## Mean nearest-neighbour distance, electron affinity and band gap for a set of films with (110) faces that contain chlorine

This table lists the mean nearest-neighbour distance, electron affinity and band gap of 14 films with (110) faces that contain chlorine. All values were calculated with PBEsol in VASP 6.6.1.

```
crystal	crystal structure	film	mean nearest-neighbour distance (Å)	electron affinity (eV)	band gap (eV)
CsCl(110)	CsCl type	11.5 Å	3.4754	0.97	4.48
CsTlICl(110)	P4mm	10.2 Å	3.1329	2.15	2.74
RbK2Cl3(110)	I4/mmm	6.3 Å	3.1065	1.24	4.89
KNaCl2(110)	–	9 Å, Na at the surface	2.8392	2.19	4.13
Na3BrCl2(110)	I4/mmm	8.6 Å	2.7944	1.86	4.67
CaBrCl(110)	P2/m	3.5 Å	2.6965	2.29	4.14
Cs2HfCl6(110)	Fm-3m	10.9 Å	2.6803	3.09	4.04
NaCl(110)	rock salt	4.0 Å	2.6354	1.96	4.53
NaLiCl2(110)	–	7 Å, Na at the surface	2.5427	1.45	4.56
AgCl(110)	rock salt	3.8 Å	2.5327	4.33	1.72
Li3ICl2(110)	I4/mmm	11.0 Å	2.5114	1.51	4.79
K2PtCl6(110)	Fm-3m	3.4 Å	2.4976	4.49	2.27
LiCuCl2(110)	–	7 Å, Cu at the surface	2.2958	3.98	1.47
ZnCl2(110)	I-42d	7.8 Å	2.1999	3.83	3.82
```

Across the table, a larger electron affinity tends to go with a smaller band gap. Na3BrCl2(110) and CsCl(110) go against this tendency. Na3BrCl2(110) has the larger electron affinity of the two (1.86 eV against 0.97 eV), yet its band gap (4.67 eV) is larger than that of CsCl(110) (4.48 eV). RbK2Cl3(110) has the largest band gap in the table, at 4.89 eV. The smallest band gap belongs to LiCuCl2(110), at 1.47 eV. CsTlICl(110) and KNaCl2(110) have nearly the same electron affinity (2.15 eV and 2.19 eV) but clearly different band gaps: 2.74 eV and 4.13 eV. On average, the band gap is 4.47 eV for the 4 crystals that contain sodium, and 3.44 eV for the rest.